## Films that contain aluminium: calculated band gap and ionisation energy

For 11 films that contain aluminium, we calculated the band gap and ionisation energy with PBE+D3(BJ), using SIESTA, and the results are collected in the table below. The crystal structures used here had been relaxed beforehand with a different method, PBEsol.

```
crystal           crystal structure    film  band gap (eV)  ionisation energy (eV)
GaAlN2(110)                  P4/mmm   4.1 Å          1.220                    4.42
AlIn2Sb3(100)                 I-4m2   9.1 Å          0.800                    4.50
AlInCu2O4(10-10)              P-3m1   5.3 Å          0.776                    5.00
AlGa2As3(100)                  Imm2   6.0 Å          0.262                    5.05
AlIn2P3(010)                   Imm2  12.2 Å          1.307                    5.11
Al2GaAs3(100)                 I-4m2   8.0 Å          1.108                    5.12
Al4AsP3(010)                     Cm   7.8 Å          1.292                    5.48
GaAlAs2(11-20)                 P3m1   4.0 Å          1.960                    5.51
AlP(10-10)                 wurtzite  16.7 Å          1.807                    5.56
Al5As2P3(100)                  Imm2   3.9 Å          2.165                    5.75
LiAlO2(11-20)                  R-3m   8.4 Å          3.625                    5.85
```

Among these crystals, LiAlO2(11-20) has the highest ionisation energy at 5.85 eV, while GaAlN2(110) has the lowest at 4.42 eV. Crystals with a higher ionisation energy tend to have a larger band gap as well. An exception is AlGa2As3(100): its ionisation energy is higher than that of GaAlN2(110) (5.05 eV against 4.42 eV), yet its band gap is smaller (0.262 eV against 1.220 eV). The 3 crystals that contain indium have a mean ionisation energy of 4.87 eV, while the others average 5.34 eV.